Crystals that contain germanium: volume per atom and density

The table below covers 10 crystals that contain germanium. The volume per atom and density in it were calculated with RPBE, using Quantum ESPRESSO 7.5. Unlike the other values, the mean atomic mass doesn't come from a calculation. The formula fixes it.

```
crystal          volume per atom (Å³)  density (g/cm³)  mean atomic mass (u)
WGe (WC type)                  16.361             13.0                 128.2
Ta4Ge3C (P-43m)                21.872              9.1                 119.2
CdGeN2 (P3m1)                  14.380              6.2                  53.3
WGeO4 (I-4m2)                  14.751              6.0                  53.4
ZnGeN2 (P3m1)                  12.229              5.6                  41.5
Ge3Sn4C (P-43m)                26.779              5.5                  88.1
ZrGeO4 (I-4m2)                 13.039              4.8                  38.0
SiGeSn (Pmma)                  27.216              4.5                  73.1
MgGeN2 (P3m1)                  12.581              4.1                  31.2
Si5Ge3 (P-43m)                 21.859              3.4                  44.8
```

- If you sort by mean atomic mass, you'll see that the volume per atom mostly goes up along with it, so a higher mean atomic mass tends to come with a larger volume per atom.
- If you compare WGe with SiGeSn, it goes against the trend. WGe has the higher mean atomic mass (128.2 u against 73.1 u), and still its volume per atom (16.361 Å³) is smaller than that of SiGeSn (27.216 Å³).
- Averaged over the 3 crystals that contain nitrogen, the volume per atom is 13.063 Å³, while the others come to 20.268 Å³.